### Crystals that contain nitrogen and their calculated formation energy, volume per atom and density

Listed below are the formation energy, volume per atom and density of 14 crystals that contain nitrogen. The numbers come from calculations with PET-OMat-S as the method and UPET 0.3.1 as the code.

```
crystal     structure  formation energy (eV/atom)  volume per atom (Å³)  density (g/cm³)
HfVRuN3          I4mm                     -0.7610                  10.4             9.90
Sc4AlBN6         P3m1                     -1.2873                  12.6             3.31
VCr2N3          P-3m1                     -0.6395                   8.8             6.23
Zr4Hf3N7         C2/m                     -1.8183                  11.9             9.93
Hf3Ge3N8           C2                     -0.7585                  12.8             8.04
Sc2GaN3         P-3m1                     -1.3029                  11.0             5.09
GaAlN2          P-4m2                     -0.9787                  11.2             4.63
Fe3RuN             C2                      0.1987                  11.4             8.25
ScAlN2           C2/m                     -1.5096                  10.1             4.11
HfIn2N3          Immm                     -0.2860                  13.5             9.26
Fe4N            P-43m                      0.2138                  10.9             7.20
Ta3CrMo2N6       P3m1                     -0.7231                  10.3            11.74
HfTiVN3          C2/m                     -1.5229                  10.2             8.67
ZrTi2N3          C2/m                     -1.7491                  10.5             6.03
```

In the density column, the top value is found for Ta3CrMo2N6 and the bottom value for Sc4AlBN6, 11.74 g/cm³ and 3.31 g/cm³ respectively. The density and the formation energy show no clear relation in this table. It should be kept in mind that some of these crystals exist only on paper, and calculations like these do not show whether they can be made.